## Crystals that contain sulfur: maximum zone-centre phonon frequency without LO shift, formation energy and band gap

For 13 crystals that contain sulfur, the maximum zone-centre phonon frequency without LO shift, formation energy and band gap were calculated at the PBEsol level using the unnamed plane-wave code. The results are collected in the following table.

```
crystal,structure,"max. phonon at Γ, no LO shift (cm⁻¹)",formation energy (eV/atom),band gap (eV)
Th2SN2,I4/mmm,585.88,-1.95,1.84
CsLiMoS4,F-43m,497.27,-0.78,1.53
LiScS2,R-3m,364.50,-1.85,1.33
MgHgS2,I-42d,352.21,-0.81,1.24
Mg3Zn2S5,I4/mmm,327.40,-1.11,0.60
AgGaS2,R3m,370.83,-0.38,0.59
PbS,rock salt,70.64,-0.56,0.19
ThSbS,P4/nmm,249.84,-1.41,0.00
Ge2SnS3,P-3m1,248.32,-0.34,0.00
TiNbS4,Cmmm,417.69,-1.11,0.00
Mg2ZnCdS4,P4/mmm,296.45,-1.00,0.00
Cd4As2S,P3m1,319.74,-0.09,0.00
La3Sb2S,P-3m1,213.52,-1.56,0.00
```

Although the maximum zone-centre phonon frequency without LO shift of LiScS2 (364.50 cm⁻¹) nearly equals that of AgGaS2 (370.83 cm⁻¹), the band gap differs clearly, 1.33 eV for LiScS2 and 0.59 eV for AgGaS2. As a rule, though not without exception, a crystal with a higher maximum zone-centre phonon frequency without LO shift also has a larger band gap. The trend does not hold for every pair. TiNbS4 has the higher maximum zone-centre phonon frequency without LO shift (417.69 cm⁻¹ against 327.40 cm⁻¹), yet its band gap is smaller than that of Mg3Zn2S5 (0.00 eV against 0.60 eV). Band gaps calculated with PBEsol are usually smaller than measured ones.